**Calculated distance to the site's neighbours, maximum gap near the Fermi level and change in volume per atom of point defects in crystals that contain sulfur**

12 point defects in crystals that contain sulfur listed. Their distance to the site's neighbours, maximum gap near the Fermi level and change in volume per atom were calculated with HSE06, run in the unnamed plane-wave code.

| crystal | crystal structure | defect | mean distance to neighbours (Å) | max. gap near the Fermi level (eV) | change in volume (%) |
|---|---|---|---|---|---|
| Pb7Se2S5 | P-1 | Au-doped, cell of 28 atoms | 2.9836 | 0.889 | −1.14 |
| CdCu2GeS4 | Pmn2_1 | Ag-doped, cell of 32 atoms | 2.5434 | 1.761 | −0.61 |
| GaCuHg2S4 | I-4 | 10% Ag | 2.5502 | 1.103 | −0.58 |
| CdCu2SiS4 | Pmn2_1 | Ag-doped, cell of 32 atoms | 2.5494 | 2.406 | −0.46 |
| CdAg2SiS4 | Pmn2_1 | Ga-doped, cell of 32 atoms | 2.2760 | 2.129 | 0.62 |
| MgCd5S6 | P3m1 | As-doped, cell of 36 atoms | 2.6033 | 1.689 | 0.67 |
| TiS2 | Fd-3m | 12.5% Se | 2.5552 | 0.581 | 0.88 |
| Zn5Be2Se3S4 | R3m | Sb-doped, cell of 42 atoms | 2.4882 | 1.717 | 1.06 |
| Mg2CdSeS2 | Cmc2_1 | Sb-doped, cell of 36 atoms | 2.7941 | 1.185 | 1.85 |
| Cu2AgPS4 | Pmn2_1 | Au-doped, cell of 32 atoms | 2.6486 | 2.559 | 1.98 |
| Ag3AsS4 | Pmn2_1 | 25% Bi | 2.4623 | 1.026 | 2.52 |
| ZnCd5Se2S4 | Cm | Cl-doped, cell of 24 atoms | 2.7680 | 1.732 | 2.70 |

Largest value of distance to the site's neighbours is for Au-doped Pb7Se2S5 (2.9836 Å). Smallest is for Ga-doped CdAg2SiS4 (2.2760 Å). Sorting by distance to the site's neighbours says little about maximum gap near the Fermi level here. The 4 crystals that contain selenium average 2.7585 Å in distance to the site's neighbours. The others average 2.5236 Å. GaCuHg2S4 with 10% Ag and Ag-doped CdCu2SiS4 barely differ in distance to the site's neighbours (2.5502 Å, 2.5494 Å). In maximum gap near the Fermi level they are well apart (1.103 eV, 2.406 eV).